Change in volume per atom and distance to the site's neighbours of point defects in crystals that contain iridium: calculated values

Listed below are 19 point defects in crystals that contain iridium together with their change in volume per atom and distance to the site's neighbours. These quantities were computed with PBEsol, and the calculations were run in Quantum ESPRESSO 7.5.

```
crystal     crystal structure                                             defect  change in volume (%)  mean distance to neighbours (Å)
IrRuO4                P-42_1m                         Al-doped, cell of 24 atoms                  -1.4                             1.91
Na2IrO3                  C2/m                                             25% Al                  -2.3                             1.97
RhIr3O8                  Cmmm                         Cl-doped, cell of 24 atoms                   3.8                             2.19
Li3Zr2Ir3B                R3m                          S-doped, cell of 36 atoms                   1.4                             2.25
HfIrRu2O8                Immm                         As-doped, cell of 24 atoms                   5.8                             2.36
LiBeCuIr                F-43m                                           12.5% Ni                  -0.6                             2.37
TaCo2Ir                P4/mmm                                             25% Ti                  -1.1                             2.59
Sc3Ir2RuP3               Amm2                                           8.33% As                   0.8                             2.60
Co3IrSi4                   R3                                             25% Ge                   2.7                             2.62
Ir                        fcc                                           12.5% Co                  -2.8                             2.68
IrRu3                    P3m1                                           11.1% Pt                   0.2                             2.70
Zr2AuIrSn2                R3m                         Ru-doped, cell of 24 atoms                   0.0                             2.70
IrRu                     R-3m                         Ag-doped, cell of 32 atoms                   0.6                             2.74
PtIr3                    Pmmn                                             25% Au                   0.8                             2.75
IrMo3                   Pm-3n                                           12.5% Pt                   0.1                             2.77
PdIr2W                  P-6m2  25% Au, +0.75% biaxial strain in the (0001) plane                   0.7                             2.81
ScIr2             cubic Laves                         Ti-doped, cell of 24 atoms                  -0.6                             3.04
LaIr2             cubic Laves                         Hf-doped, cell of 24 atoms                  -1.3                             3.13
SrIr2                I4_1/amd      25% La, −1% biaxial strain in the (001) plane                   0.1                             3.19
```

The values of the distance to the site's neighbours span the interval between 1.91 Å, found for Al-doped IrRuO4, and 3.19 Å, found for SrIr2 with 25% La. Within this table, the distance to the site's neighbours and the change in volume per atom show no clear relation to each other. Among the crystals in the table, 4 contain oxygen. Their mean distance to the site's neighbours is 2.11 Å, compared with 2.73 Å for the remainder.